# A table of maximum shift of a host atom and defect formation energy for lithium interstitials

The table below lists the maximum shift of a host atom and defect formation energy of 9 lithium interstitials, all calculated with PBEsol in GPAW.

```json
[
  {"crystal": "AlCuTe2", "crystal structure": "R3m", "defect": "Li interstitial, cell of 29 atoms", "max. shift of a host atom (Å)": 0.07, "defect formation energy (eV)": -0.507},
  {"crystal": "ZnGeP2", "crystal structure": "P-4m2", "defect": "Li interstitial, cell of 33 atoms", "max. shift of a host atom (Å)": 0.08, "defect formation energy (eV)": -0.118},
  {"crystal": "Si", "crystal structure": "C2/m", "defect": "Li interstitial, cell of 33 atoms", "max. shift of a host atom (Å)": 0.08, "defect formation energy (eV)": -0.281},
  {"crystal": "Si3Ge2", "crystal structure": "Cm", "defect": "Li interstitial, cell of 31 atoms", "max. shift of a host atom (Å)": 0.11, "defect formation energy (eV)": 0.165},
  {"crystal": "Ga2SbAs", "crystal structure": "P-4m2", "defect": "Li interstitial, +2.4% biaxial strain in the (001) plane, cell of 33 atoms", "max. shift of a host atom (Å)": 0.11, "defect formation energy (eV)": -0.351},
  {"crystal": "Al3Ga5As8", "crystal structure": "Cm", "defect": "Li interstitial, cell of 33 atoms", "max. shift of a host atom (Å)": 0.11, "defect formation energy (eV)": 0.105},
  {"crystal": "SnPb2Se3", "crystal structure": "P-3m1", "defect": "Li interstitial, cell of 25 atoms", "max. shift of a host atom (Å)": 0.26, "defect formation energy (eV)": -0.216},
  {"crystal": "GaAs", "crystal structure": "Pa-3", "defect": "Li interstitial, cell of 33 atoms", "max. shift of a host atom (Å)": 0.34, "defect formation energy (eV)": 0.542},
  {"crystal": "Na6ICl5", "crystal structure": "Cmmm", "defect": "Li interstitial, cell of 25 atoms", "max. shift of a host atom (Å)": 0.52, "defect formation energy (eV)": 1.739}
]
```

Of all the crystals in the table, the Li interstitial in Na6ICl5 has the largest maximum shift of a host atom, at 0.52 Å, and the Li interstitial in AlCuTe2 the smallest maximum shift of a host atom, at 0.07 Å. If you sort the table by maximum shift of a host atom, you will find that a larger maximum shift of a host atom generally means a higher defect formation energy. Look at the Li interstitial in Ga2SbAs and the Li interstitial in ZnGeP2 to see that the rule is not strict: the Li interstitial in Ga2SbAs has a larger maximum shift of a host atom (0.11 Å against 0.08 Å), but a lower defect formation energy (-0.351 eV against -0.118 eV).